I ran SevenNet-l3i5 calculations in SevenNet 0.13.0 for 12 crystals that contain caesium, and the table collects the resulting density and longitudinal speed of sound.

```
crystal      structure  density (g/cm³)  longitudinal speed of sound (km/s)
CsKHCl            P4mm              2.5                               3.217
Cs2CdCl4        I4/mmm              3.5                               2.509
CsAlSiO4            P1              3.5                               4.935
CsRb3K2Br6        Cmmm              3.6                               2.464
Cs2ReCl6         Fm-3m              3.7                               1.881
Cs4NbAlBr12       R-3m              3.7                               1.733
Cs2Rb3KBr6        Cmmm              3.7                               2.430
Cs4AgF5           C2/m              4.0                               1.817
Cs4KF5            C2/m              4.1                               2.894
Cs2CuPBr6       P4/mmm              4.5                               3.048
CsLaBi2O7       P4/mmm              6.7                               3.711
CsLiTa2O6       P4/mmm              7.5                               6.464
```

I could not see any consistent connection between the longitudinal speeds of sound and the densities in this set. The 3 crystals that contain oxygen have a mean density of 5.9 g/cm³, while the rest average 3.7 g/cm³. Of all the entries, CsLiTa2O6 comes out with the highest density (7.5 g/cm³) and CsKHCl with the lowest (2.5 g/cm³).